For 9 point defects in crystals that contain silicon, the distance to the site's neighbours, substitution energy and change in volume per atom were calculated with PET-MAD-S 1.6+D3(BJ) using UPET. The results are collected in the following table.

| crystal | crystal structure | defect | mean distance to neighbours (Å) | substitution energy (eV) | change in volume (%) |
|---|---|---|---|---|---|
| SiC | P6_3mc | P-doped, cell of 32 atoms | 2.13 | 1.808 | 3.79 |
| Si5Ge3C2 | C2 | Bi-doped, cell of 30 atoms | 2.31 | 1.778 | 2.61 |
| Si5Ge2SnC4 | R3 | Sb-doped, cell of 24 atoms | 2.47 | 1.606 | 2.58 |
| Si5GeN8 | I-4 | Ga-doped, cell of 28 atoms | 1.89 | 2.852 | 1.95 |
| Si4SnC5 | P3m1 | B-doped, cell of 40 atoms | 1.95 | 1.886 | 1.15 |
| SiS2 | CdI2 type | Se-doped, cell of 54 atoms | 2.42 | 0.585 | 1.02 |
| HfTiSi2C4 | P3m1 | Ga-doped, cell of 32 atoms | 2.06 | 1.555 | 0.99 |
| Si3SnC4 | P3m1 | Ge-doped, cell of 32 atoms | 1.99 | 1.234 | 0.85 |
| InSiTe3 | P-31m | Cd-doped, cell of 30 atoms | 3.02 | 0.305 | -0.48 |

Crystals with a higher substitution energy tend to have a larger change in volume per atom as well, although the relation is not strict. The tendency does not hold for Ga-doped Si5GeN8 and P-doped SiC: with 2.852 eV the substitution energy of Ga-doped Si5GeN8 is higher than the 1.808 eV of P-doped SiC, while the change in volume per atom of Ga-doped Si5GeN8, 1.95 %, is smaller than that of P-doped SiC, 3.79 %. Of the crystals in the table, Ga-doped Si5GeN8 has the highest substitution energy at 2.852 eV, and Cd-doped InSiTe3 the lowest at 0.305 eV. The defects are neutral, and each energy is referenced to the pure elements as the source or sink of the exchanged atoms.